Below are 7 crystals of space group I-42m that contain oxygen. Their minimum direct gap, effective hole mass and lattice parameter c were calculated using r2SCAN+rVV10 as implemented in the unnamed plane-wave code.

```
crystal    minimum direct gap (eV)  hole mass (mₑ)   c (Å)
LaLuGa2O6                      4.3             1.0   7.717
LaYGa2O6                       4.1             0.9   7.748
Be3CdO4                        3.7             2.2   7.784
LaScGa2O6                      3.6             1.0   7.625
LaGa2BiO6                      3.1             1.4   7.830
SrSn2PbO6                      2.8             1.4   8.231
TiTa2SnO8                      0.4             3.9  11.110
```

On the whole, the effective hole mass is larger where the lattice parameter c is larger. One exception is LaYGa2O6, whose lattice parameter c of 7.748 Å is larger than the 7.625 Å of LaScGa2O6, whilst its effective hole mass, 0.9 mₑ, is smaller than 1.0 mₑ. At the top end, TiTa2SnO8 reaches an effective hole mass of 3.9 mₑ, and at the bottom end LaYGa2O6 has 0.9 mₑ. The mean effective hole mass is 1.1 mₑ for the 4 crystals that contain lanthanum and 2.5 mₑ for the others.